**Calculated density of states near the Fermi level, formation energy and band gap of crystals that contain chlorine**

The calculations used PBEsol as implemented in Quantum ESPRESSO. They were carried out for 9 crystals that contain chlorine. The table gives the resulting density of states near the Fermi level, formation energy and band gap.

```
crystal      structure  DOS within 0.2 eV of the Fermi level (states/eV per atom)  formation energy (eV/atom)  band gap (eV)
K2Cu2Br3Cl3         Cm                                                        0.6                       -1.05            0.0
NiAgSbCl           R3m                                                        0.6                       -0.09            0.0
Sc2PCl3         P4/mmm                                                        0.3                       -1.67            0.0
Mn3NCl3          Pm-3m                                                        0.3                       -0.28            0.0
Ca2FeCl2O2      I4/mmm                                                        0.2                       -2.20            0.0
Ba2Hf2P3Cl3      P-6m2                                                        0.3                       -1.42            0.0
Cs4Sb3Cl3           Cm                                                        1.1                       -1.05            0.0
Au2BrCl           Amm2                                                        0.2                        0.07            0.0
Ti2NCl           P-3m1                                                        0.7                       -1.43            0.0
```

The formation energy and the density of states near the Fermi level show no clear relation in this table. Compare Ba2Hf2P3Cl3 with Ti2NCl. Their formation energies nearly match, -1.42 eV/atom against -1.43 eV/atom. Their densities of states near the Fermi level, 0.3 states/eV per atom and 0.7 states/eV per atom, are clearly apart.